### Volume per atom and density of crystals of four elements

Listed are 15 crystals of four elements with their volume per atom and density, as calculated with LDA in the unnamed code. The mean atomic mass is derived from the formula rather than computed.

| crystal | structure | volume per atom (Å³) | mean atomic mass (u) | density (g/cm³) |
|---|---|---|---|---|
| ZrTi2Pb3O9 | Cm | 12.681 | 63.5 | 8.3 |
| CaTaNb2O6 | Amm2 | 12.056 | 50.3 | 6.9 |
| BaSrNb2O6 | Fm-3m | 12.937 | 50.7 | 6.5 |
| Li2TaNbO6 | C2/m | 11.397 | 38.4 | 5.6 |
| Cs2CdPbBr6 | Pmm2 | 34.876 | 106.5 | 5.1 |
| AlIn3P2N2 | R3m | 18.178 | 57.7 | 5.3 |
| VTl4SnF12 | P-3m1 | 14.942 | 67.5 | 7.5 |
| LaFeAsSe | P4/nmm | 19.186 | 87.2 | 7.5 |
| YScV2O8 | I-4 | 10.607 | 30.3 | 4.7 |
| La4Mn7CoGe4 | R3m | 18.136 | 80.6 | 7.4 |
| Mg3Zn2CdSe6 | P3m1 | 24.331 | 65.8 | 4.5 |
| LaBiTe2O | P4/nmm | 27.734 | 123.8 | 7.4 |
| CoPt2RuSi8 | P2/m | 14.471 | 64.6 | 7.4 |
| BaSrHf2O6 | Cmmm | 13.632 | 67.8 | 8.3 |
| ZrSiGe2S8 | C2/m | 18.489 | 43.4 | 3.9 |

The volume per atom is largest for Cs2CdPbBr6, at 34.876 Å³, and smallest for YScV2O8, at 10.607 Å³. Crystals with a higher mean atomic mass mostly have a larger volume per atom. BaSrHf2O6 departs from this. Its mean atomic mass is higher than that of ZrSiGe2S8 (67.8 u against 43.4 u), yet its volume per atom is smaller (13.632 Å³ against 18.489 Å³). The tendency also fails for La4Mn7CoGe4 and Mg3Zn2CdSe6. With mean atomic mass values of 80.6 u and 65.8 u, La4Mn7CoGe4 has the higher mean atomic mass, yet its volume per atom, 18.136 Å³, is smaller than that of Mg3Zn2CdSe6, 24.331 Å³.